Computed layer spacing, mean nearest-neighbour distance, band gap and work function for sheets that contain oxygen

What follows are the calculated layer spacing, mean nearest-neighbour distance, band gap and work function of 6 sheets that contain oxygen. The method was rev-vdW-DF2, and the program was VASP 6.6.1.

```
crystal	form	layer spacing (Å)	mean nearest-neighbour distance (Å)	band gap (eV)	work function (eV)
In2O	parallel, In over O	6.6389	2.4446	0.00	4.5
CoO2	parallel, O over O	4.5750	1.8667	0.00	7.9
IrO2	turned 180°, O over a deeper O	4.2134	2.0266	0.00	6.6
CuO2	4 layers	4.0040	1.9365	0.00	7.8
CuSn2O3	2 layers	13.7994	2.1507	0.00	4.4
PdWO4	2 layers	4.1049	1.9486	0.00	6.7
```

- Of all the crystals here, CuSn2O3 has the largest layer spacing, at 13.7994 Å. CuO2 has the smallest, at 4.0040 Å.
- In most cases, the crystals with the larger layer spacing show the smaller work function.
- The tendency does not hold for CoO2 and PdWO4. Of the two, CoO2 has the larger layer spacing, at 4.5750 Å compared with 4.1049 Å. But its work function of 7.9 eV is larger than the 6.7 eV of PdWO4.